Here we compare band gaps for 15 crystals that contain lead. The values come from calculations with HSE06, run in PySCF. Each crystal structure was first relaxed with rev-vdW-DF2, then used in these calculations. The calculations do not give the mean atomic mass. It follows directly from the formula.

```
crystal	band gap (eV)	mean atomic mass (u)
SnPb2TeSe2 (P3m1)	0.439	136.4
SnPbTeSe (R3m)	0.503	133.1
Pb4Se3S (Pmm2)	0.651	137.2
Sn2Pb2Se3S (Pm)	0.813	115.1
PbSe (zinc blende)	0.890	143.1
SnPbSeS (Pm)	1.197	109.2
PbSe (Cmcm)	1.237	143.1
PbSnS2 (Pmc2_1)	1.323	97.5
PbSnS2 (Pmn2_1)	1.523	97.5
SnPbO3 (P4mm)	2.018	74.8
SnPbI4 (R-3m)	2.532	138.9
PbI2 (P6_3mc)	2.839	153.7
PbBr2 (Cmce)	3.213	122.3
PbZrO3 (P4mm)	3.224	69.3
PbBr2 (P6_3mc)	3.405	122.3
```

Of all the crystals here, PbBr2 (P6_3mc) has the largest band gap. Its value is 3.405 eV. The smallest band gap is that of SnPb2TeSe2, 0.439 eV. Band gap and mean atomic mass do not follow each other in any clear way in this set.